The table below lists the work function and density of states near the Fermi level of 10 films with (11-20) faces, all calculated with PBE in VASP 6.6.1.

| crystal | crystal structure | film | work function (eV) | DOS within 0.2 eV of the Fermi level (states/eV per atom) |
|---|---|---|---|---|
| Ca2N(11-20) | – | 9 Å, Ca at the surface | 2.34 | 0.342 |
| LaCuAg(11-20) | P-6m2 | 6.9 Å | 3.43 | 1.020 |
| HfTaC2(11-20) | R-3m | 8.0 Å | 3.69 | 0.283 |
| Sc2Al(11-20) | – | 7 Å, Sc at the surface | 3.80 | 1.333 |
| In4AuIr(11-20) | R-3m | 4.6 Å | 4.08 | 0.557 |
| FeNi(11-20) | WC type | 8.8 Å | 4.27 | 1.006 |
| CuRu3(11-20) | P-6m2 | 6.8 Å | 4.43 | 1.185 |
| AlCu(11-20) | R-3m | 4.2 Å | 4.52 | 0.601 |
| Cu3AgPt(11-20) | R3m | 4.1 Å | 4.61 | 0.647 |
| CoNiSi4(11-20) | R-3m | 3.8 Å | 4.64 | 0.506 |

The work function ranges from 2.34 eV for Ca2N(11-20) up to 4.64 eV for CoNiSi4(11-20). As far as this table goes, the work function doesn't follow the density of states near the Fermi level in any consistent way.